Crystals of space group R-3m: calculated c-axis thermal expansion coefficient at 300 K, density and elastic constant C44

This table contains 15 crystals of space group R-3m. Their c-axis thermal expansion coefficient at 300 K, density and elastic constant C44 were computed in VASP with PBEsol.

| crystal | c-axis thermal expansion coefficient at 300 K (×10⁻⁶/K) | density (g/cm³) | C44 (GPa) |
|---|---|---|---|
| Zr2CN | 5.79 | 7.036 | 195 |
| Li3Al2 | 29.71 | 1.565 | 29 |
| Li3Ga2 | 31.05 | 3.635 | 31 |
| NaTlO2 | 25.27 | 7.983 | 35 |
| ZrTiN2 | 6.58 | 6.562 | 205 |
| SiGe | 4.81 | 3.932 | 51 |
| LiYS2 | 29.47 | 3.389 | 24 |
| NiCu | 13.45 | 9.424 | 66 |
| RbLuSe2 | 20.11 | 6.085 | 26 |
| NaYS2 | 26.26 | 3.312 | 27 |
| MgPbSe2 | 18.59 | 6.642 | 40 |
| NaScSe2 | 24.06 | 4.173 | 27 |
| LiCoO2 | 17.96 | 5.149 | 63 |
| RbLaO2 | 20.80 | 5.518 | 24 |
| ScGaIn2N4 | 10.58 | 7.255 | 99 |

The mean elastic constant C44 is 166 GPa for the 3 crystals that contain nitrogen and 37 GPa for all others. Where the c-axis thermal expansion coefficient at 300 K is larger, the elastic constant C44 is mostly lower. This tendency is not followed by Li3Ga2 and RbLaO2. Although Li3Ga2 has the larger c-axis thermal expansion coefficient at 300 K (31.05 ×10⁻⁶/K, compared with 20.80 ×10⁻⁶/K for RbLaO2), its elastic constant C44 of 31 GPa is higher than the 24 GPa of RbLaO2.